### Computed Debye temperature and density of crystals that contain bromine

Below are the Debye temperature and density of 15 crystals that contain bromine. All values were calculated at the PET-OMAD-S level with UPET.

| crystal | structure | elastic Debye temperature (K) | density (g/cm³) |
|---|---|---|---|
| PbBrF | P4/nmm | 174.32 | 7.808 |
| Cu3AgBr4 | Pm-3m | 150.25 | 6.538 |
| Cu4IBr3 | P-43m | 177.82 | 5.619 |
| CuBr | zinc blende | 164.93 | 5.463 |
| Cu4BrCl3 | P-43m | 186.74 | 4.747 |
| Cs4I3Br | Im-3m | 121.56 | 4.690 |
| Cs3BrCl2 | P-3m1 | 149.57 | 4.328 |
| Ca5Br8Cl2 | P4/n | 228.87 | 3.800 |
| K3AgBr4 | Pm-3m | 161.09 | 3.617 |
| Na4TlBrCl4 | R-3m | 216.93 | 3.493 |
| NaLi3Br4 | Pm-3m | 261.28 | 3.491 |
| Rb4Br3F | Pm-3m | 156.03 | 3.373 |
| Rb2TiBr2Cl4 | Imm2 | 157.06 | 3.353 |
| Rb3NaBr4 | Pm-3m | 151.76 | 3.321 |
| KBrF4 | I4/mcm | 226.47 | 3.036 |

The highest density in the table belongs to PbBrF (7.808 g/cm³), and the lowest to KBrF4 (3.036 g/cm³). The density does not follow the Debye temperature in any recognisable pattern here. The 4 crystals that contain copper have a mean density of 5.592 g/cm³, against 4.028 g/cm³ for the others. For Cu3AgBr4 the Debye temperature is 150.25 K, and for Rb3NaBr4 it is 151.76 K, so the two are close. Their densities, however, are 6.538 g/cm³ and 3.321 g/cm³.